**The band gap and shear modulus of crystals that contain sulfur**

We calculated the band gap and shear modulus of 9 crystals that contain sulfur with HSE06 in the unnamed plane-wave code. The table reports the results.

```
crystal,band gap (eV),shear modulus (GPa)
CeS (rock salt),0.0,54.0
ZnS (rock salt),0.7,52.7
YS (rock salt),0.0,44.1
BaS (rock salt),3.1,25.9
Lu4SeS3 (Pm-3m),0.0,38.8
Mg3CdS4 (P-43m),3.8,20.4
CdS (zinc blende),2.1,18.8
MgCdS2 (P-4m2),3.1,19.8
MgS (zinc blende),4.5,21.1
```

The shear modulus and the band gap broadly run in opposite directions. One exception is MgS. Its shear modulus of 21.1 GPa exceeds the 18.8 GPa of CdS, but its band gap (4.5 eV) is larger than that of CdS (2.1 eV). Of the crystals in the table, 3 contain cadmium. Their shear modulus averages 19.7 GPa, against 39.4 GPa for the others.